We calculated volume per atom, density and density of states near the Fermi level for 14 crystals that contain germanium with rVV10, using VASP 6.6.1, and put the results in the table below. The mean atomic mass is fixed by the formula alone and isn't an output of the calculations.

| crystal | structure | volume per atom (Å³) | mean atomic mass (u) | density (g/cm³) | DOS within 0.2 eV of the Fermi level (states/eV per atom) |
|---|---|---|---|---|---|
| InGe2SbTe5 | P3m1 | 31.2 | 113.3 | 6.032 | 0.338 |
| Ge2Sn | I-4m2 | 28.9 | 88.0 | 5.048 | 0.108 |
| Ga2GeTe4 | R3m | 28.7 | 103.2 | 5.975 | 0.314 |
| Si2GeSn | P3m1 | 25.1 | 61.9 | 4.090 | 0.121 |
| CdGeSe2 | P4/mmm | 24.0 | 85.7 | 5.940 | 0.139 |
| GePb4C3 | P3m1 | 23.0 | 117.2 | 8.478 | 0.328 |
| ZrSi3Ge2C2 | P3m1 | 15.7 | 43.1 | 4.564 | 0.316 |
| HfSi3Ge2C2 | P3m1 | 15.6 | 54.0 | 5.756 | 0.319 |
| MgGe2SnO5 | P3m1 | 15.0 | 40.9 | 4.532 | 0.086 |
| MoSiGe | I4mm | 14.8 | 65.6 | 7.356 | 0.162 |
| Si3GeSnC3 | P3m1 | 14.6 | 39.0 | 4.417 | 0.214 |
| Ti2VSi4Ge2 | C222 | 14.6 | 44.9 | 5.110 | 0.375 |
| Ti4AlGeC2 | P-6m2 | 13.9 | 39.4 | 4.706 | 0.402 |
| V3Ge | Pm-3n | 13.8 | 56.4 | 6.804 | 1.580 |

- Roughly speaking, crystals with a higher density tend to have a higher mean atomic mass too.
- It doesn't hold for Ti4AlGeC2 compared with Si2GeSn. Its density is higher (4.706 g/cm³ against 4.090 g/cm³), yet its mean atomic mass, at 39.4 u, is lower than that of Si2GeSn, at 61.9 u.
- So Si2GeSn has the heavier atoms and still the lower density. The reason is space: its atoms take up 25.1 Å³ each, against 13.9 Å³ for Ti4AlGeC2.
- The 4 crystals that contain tin have a mean density of 4.522 g/cm³, the rest 6.072 g/cm³.
- With density at 5.048 g/cm³ and 5.110 g/cm³, Ge2Sn and Ti2VSi4Ge2 are practically twins there, but not in mean atomic mass, where they have 88.0 u and 44.9 u.
- GePb4C3 has the highest density here, 8.478 g/cm³. At the other end is Si2GeSn, with 4.090 g/cm³.